## Mean nearest-neighbour distance and density of crystals of three elements

Below you will find 9 crystals of three elements, together with their mean nearest-neighbour distance and density. These numbers were calculated using the unnamed plane-wave code and HISS. The mean atomic mass is included for comparison. It follows from the formula rather than from the calculations.

| crystal | mean atomic mass (u) | mean nearest-neighbour distance (Å) | density (g/cm³) |
|---|---|---|---|
| Sr2SiO4 (I4/mmm) | 38.2 | 2.02 | 5.380 |
| GaAgSe2 (I-42d) | 83.9 | 2.47 | 5.632 |
| LaY3O6 (Cm) | 50.2 | 2.26 | 5.891 |
| InCuTe2 (I-42d) | 108.4 | 2.65 | 5.965 |
| TiNbSi (P-62m) | 56.3 | 2.56 | 6.022 |
| GaAgO2 (R-3m) | 52.4 | 2.01 | 7.349 |
| Lu2NiO4 (I4/mmm) | 67.5 | 2.00 | 9.778 |
| Cd8CuPt3 (Pm-3m) | 129.0 | 2.75 | 9.935 |
| PdPtSi2 (Pmn2_1) | 89.4 | 2.41 | 10.159 |

The largest mean nearest-neighbour distance in this table is that of Cd8CuPt3, 2.75 Å, while the smallest is that of Lu2NiO4, 2.00 Å. Broadly speaking, where the mean atomic mass is higher, the mean nearest-neighbour distance is larger as well.

Not every pair follows this. The mean nearest-neighbour distance of Lu2NiO4 (2.00 Å) is smaller than that of LaY3O6 (2.26 Å), even though Lu2NiO4 has a higher mean atomic mass, 67.5 u against 50.2 u. We see this again for PdPtSi2 and TiNbSi. Here PdPtSi2 has the higher mean atomic mass, 89.4 u compared with 56.3 u for TiNbSi. Even so, its mean nearest-neighbour distance is smaller, at 2.41 Å as opposed to 2.56 Å.